Values of longitudinal speed of sound and Poisson's ratio across crystals that contain caesium

This table holds the longitudinal speed of sound and Poisson's ratio for 12 crystals that contain caesium. None of it is measured: the numbers were computed with PET-MAD-S 1.6, using UPET 0.3.1.

```json
[
  {"crystal": "Cs2LiGaH4F2", "structure": "C2/m", "longitudinal speed of sound (km/s)": 3.11, "Poisson's ratio": 0.26},
  {"crystal": "CsHg4As3", "structure": "P4/mmm", "longitudinal speed of sound (km/s)": 2.09, "Poisson's ratio": 0.32},
  {"crystal": "CsHgF3", "structure": "cubic perovskite", "longitudinal speed of sound (km/s)": 3.48, "Poisson's ratio": 0.36},
  {"crystal": "CsRbSr2Cl6", "structure": "Amm2", "longitudinal speed of sound (km/s)": 3.22, "Poisson's ratio": 0.30},
  {"crystal": "Cs2TiWCl6", "structure": "P-3m1", "longitudinal speed of sound (km/s)": 3.08, "Poisson's ratio": 0.25},
  {"crystal": "CsRbNa2Be2F8", "structure": "P3", "longitudinal speed of sound (km/s)": 3.74, "Poisson's ratio": 0.35},
  {"crystal": "Cs2SnPbCl6", "structure": "Fm-3m", "longitudinal speed of sound (km/s)": 3.13, "Poisson's ratio": 0.32},
  {"crystal": "CsAlH4", "structure": "Pnma", "longitudinal speed of sound (km/s)": 2.54, "Poisson's ratio": 0.29},
  {"crystal": "CsPbF3", "structure": "cubic perovskite", "longitudinal speed of sound (km/s)": 3.35, "Poisson's ratio": 0.33},
  {"crystal": "CsGeI2Br", "structure": "Pmmm", "longitudinal speed of sound (km/s)": 2.62, "Poisson's ratio": 0.28},
  {"crystal": "Cs2Na2PBr", "structure": "P4mm", "longitudinal speed of sound (km/s)": 2.85, "Poisson's ratio": 0.25},
  {"crystal": "Cs4Hg2TeS3", "structure": "Pm", "longitudinal speed of sound (km/s)": 2.01, "Poisson's ratio": 0.38}
]
```

The mean Poisson's ratio is 0.35 among the 3 crystals that contain mercury and 0.29 among the rest. As far as this table goes, the Poisson's ratio and the longitudinal speed of sound are not related in any obvious way.